Calculated surface energy and work function for films that contain germanium

The values in the following table, the surface energy and work function of 14 films that contain germanium, were obtained from r2SCAN calculations in VASP.

| crystal | crystal structure | film | surface energy (J/m²) | work function (eV) |
|---|---|---|---|---|
| NiRuGe2(010) | Pmn2_1 | 11.2 Å | 2.435 | 4.512 |
| ReGe2(100) | C2/m | 8.0 Å | 1.696 | 4.751 |
| Si2GeC(110) | I-42d | 5.3 Å | 1.532 | 4.884 |
| PdIrGe(100) | P4/nmm | 7.7 Å | 1.522 | 4.925 |
| WGe2(101) | I4/mmm | 12.3 Å | 1.518 | 4.923 |
| CoNiSi3Ge(11-20) | R3m | 7.6 Å | 1.464 | 4.998 |
| TiNbGe4(110) | F222 | 6.5 Å | 1.361 | 4.502 |
| TiNiSiGe(100) | Pmn2_1 | 5.8 Å | 1.287 | 4.497 |
| ThGe2(001) | Cmcm | 6.0 Å | 1.146 | 3.555 |
| Cu3Ge(100) | Pmmn | 10.4 Å | 1.077 | 4.806 |
| Ti2SiGe(100) | C2/m | 8.7 Å | 1.072 | 3.721 |
| GePbC(11-20) | P-3m1 | 7.7 Å | 0.885 | 4.328 |
| GePb3C2(11-20) | P3m1 | 7.8 Å | 0.619 | 4.200 |
| In2Ge(110) | antifluorite | 9.5 Å | 0.401 | 4.176 |

Of the crystals in the table, NiRuGe2(010) has the highest surface energy, at 2.435 J/m², while In2Ge(110) has the lowest, at 0.401 J/m². The work function and the surface energy largely go together: a larger work function usually comes with a higher surface energy.

Not every pair fits, however. Compared with NiRuGe2(010), CoNiSi3Ge(11-20) has the larger work function, 4.998 eV against 4.512 eV, and still its surface energy of 1.464 J/m² is lower than the 2.435 J/m² of NiRuGe2(010). Although the work function of NiRuGe2(010) (4.512 eV) is close to that of TiNiSiGe(100) (4.497 eV), their surface energies differ clearly: 2.435 J/m² against 1.287 J/m².